### Crystals that contain lead: band gaps

The band gaps given here for 17 crystals that contain lead came from LDA calculations run in SIESTA. Relaxed structures were taken from prior r2SCAN calculations. The column of mean atomic mass was derived from the chemical formula alone and was not calculated.

```json
[
  {"crystal": "AgAuPb3", "structure": "C2", "band gap (eV)": 0.000, "mean atomic mass (u)": 185.3},
  {"crystal": "NaLi3PbO4", "structure": "P-1", "band gap (eV)": 1.483, "mean atomic mass (u)": 35.0},
  {"crystal": "PbO2", "structure": "Pa-3", "band gap (eV)": 0.000, "mean atomic mass (u)": 79.7},
  {"crystal": "Ti3Pb", "structure": "P6_3/mmc", "band gap (eV)": 0.000, "mean atomic mass (u)": 87.7},
  {"crystal": "RhPb", "structure": "P6/mmm", "band gap (eV)": 0.000, "mean atomic mass (u)": 155.1},
  {"crystal": "HfSi3PbO9", "structure": "P-6c2", "band gap (eV)": 3.552, "mean atomic mass (u)": 43.9},
  {"crystal": "Ca2PbO4", "structure": "Pbam", "band gap (eV)": 1.520, "mean atomic mass (u)": 50.2},
  {"crystal": "BaCaSn4Pb2O12", "structure": "P4/mmm", "band gap (eV)": 0.898, "mean atomic mass (u)": 62.9},
  {"crystal": "SrZr2PbO6", "structure": "Pmm2", "band gap (eV)": 3.271, "mean atomic mass (u)": 57.3},
  {"crystal": "Ta5Ge3PbC3", "structure": "P3m1", "band gap (eV)": 0.000, "mean atomic mass (u)": 113.8},
  {"crystal": "IrPbAsP", "structure": "P3m1", "band gap (eV)": 0.000, "mean atomic mass (u)": 126.3},
  {"crystal": "ScTaPb2O6", "structure": "P4/mmm", "band gap (eV)": 1.930, "mean atomic mass (u)": 73.6},
  {"crystal": "PbClF", "structure": "P6_3/mmc", "band gap (eV)": 3.311, "mean atomic mass (u)": 87.2},
  {"crystal": "Pb2TeS", "structure": "R-3m", "band gap (eV)": 0.573, "mean atomic mass (u)": 143.5},
  {"crystal": "ScNbPb2O6", "structure": "P4/mmm", "band gap (eV)": 1.358, "mean atomic mass (u)": 64.8},
  {"crystal": "ZnSn2Pb3Se6", "structure": "P4mm", "band gap (eV)": 0.147, "mean atomic mass (u)": 116.5},
  {"crystal": "Zr3Hf3AlPb", "structure": "R-3", "band gap (eV)": 0.000, "mean atomic mass (u)": 130.4}
]
```

The mean atomic mass was about the same for Ti3Pb (87.7 u) and PbClF (87.2 u), while the band gap was not: 0.000 eV for Ti3Pb, 3.311 eV for PbClF. A higher mean atomic mass tended to go with a smaller band gap in this table. Pb2TeS and PbO2 did not fit this. The mean atomic mass of Pb2TeS was higher (143.5 u against 79.7 u), but its band gap, 0.573 eV, was larger than the 0.000 eV of PbO2. The mean band gap was 1.752 eV for the 8 crystals that contain oxygen and 0.448 eV for the rest.